In this example, 15 crystals that contain aluminium are compared. Their formation energy, density and mean nearest-neighbour distance were calculated with MACE-MPA-0, using MACE.

```
crystal,formation energy (eV/atom),density (g/cm³),mean nearest-neighbour distance (Å)
Al5In (C2/m),0.1110,3.821,2.8675
AlGa4InSb6 (P3m1),-0.1503,5.174,2.6953
AlAgAu (R3m),-0.1619,10.566,2.6657
MnAlGe (P4/nmm),-0.2372,5.818,2.5030
TiAl4Co2Mo (Pmm2),-0.2518,5.436,2.5628
AlIn3As3P (Pm),-0.3017,4.798,2.5366
TaNbAl6 (C2),-0.3918,5.895,2.6659
TaAl2Co3 (Pmma),-0.4515,9.022,2.5349
Al7As3P4 (R3m),-0.5613,2.925,2.4074
Al2CoIr (P2_1),-0.6340,9.488,2.4365
Al3InN4 (Cm),-1.0219,4.399,1.9295
YScAlInN4 (Pm),-1.0482,5.497,2.1056
Al5InN6 (P3m1),-1.1497,4.037,1.9142
AlBiO3 (P4mm),-2.2472,7.620,1.9489
TaAlPb2O6 (Pmm2),-2.3487,9.345,2.0705
```

When the crystals are compared in pairs, the one with the larger mean nearest-neighbour distance usually also has the higher formation energy. Not all crystals follow the trend, as TaNbAl6 and MnAlGe show. The mean nearest-neighbour distance is larger for TaNbAl6 (2.6659 Å versus 2.5030 Å), but the formation energy of TaNbAl6, -0.3918 eV/atom, is lower than that of MnAlGe, -0.2372 eV/atom. The mean nearest-neighbour distance ranges from 1.9142 Å for Al5InN6 to 2.8675 Å for Al5In. The mean nearest-neighbour distance of Al3InN4 (1.9295 Å) is close to that of AlBiO3 (1.9489 Å). Their formation energy, however, differs clearly, with -1.0219 eV/atom for Al3InN4 against -2.2472 eV/atom for AlBiO3.